**Ionisation energy, surface energy and electron affinity for a set of films with (010) faces that contain oxygen**

This table covers 11 films with (010) faces that contain oxygen. The columns give ionisation energy, surface energy and electron affinity, calculated with PBEsol using the unnamed code.

| crystal | crystal structure | film | ionisation energy (eV) | surface energy (J/m²) | electron affinity (eV) |
|---|---|---|---|---|---|
| HfSiO4(010) | Cmmm | 13.0 Å | 7.25 | 1.271 | 5.723 |
| NbGaO4(010) | Cmmm | 10.0 Å | 7.24 | 0.361 | 5.545 |
| NbVO5(010) | Cm | 5.5 Å | 6.54 | 0.538 | 4.789 |
| HfTiO4(010) | Pc | 9.9 Å | 7.30 | 1.526 | 4.248 |
| MgZn3O4(010) | Cm | 6.5 Å | 5.90 | 1.135 | 4.097 |
| TaNbO5(010) | P2_1/m | 3.8 Å | 6.77 | 0.606 | 3.991 |
| HfO2(010) | Pnma | 9.9 Å | 7.27 | 1.437 | 3.585 |
| Zn2SiO4(010) | Pbam | 4.7 Å | 5.18 | 1.062 | 3.420 |
| Na2GaCoO4(010) | C2/m | 7.3 Å | 3.35 | 1.569 | 3.329 |
| Na2PbO2(010) | P2_12_12_1 | 10.1 Å | 4.00 | 0.726 | 1.826 |
| SrTaNO2(010) | Pmc2_1 | 5.7 Å | 3.72 | 1.255 | 1.005 |

Where the ionisation energy is higher, the electron affinity is usually larger too. The tendency does not hold for HfO2(010) and NbVO5(010). HfO2(010) has a higher ionisation energy (7.27 eV vs. 6.54 eV). Its electron affinity is nonetheless smaller (3.585 eV vs. 4.789 eV). A further exception is HfTiO4(010) compared with HfSiO4(010). The ionisation energy of HfTiO4(010) is higher: 7.30 eV versus 7.25 eV. Its electron affinity is still smaller: 4.248 eV versus 5.723 eV.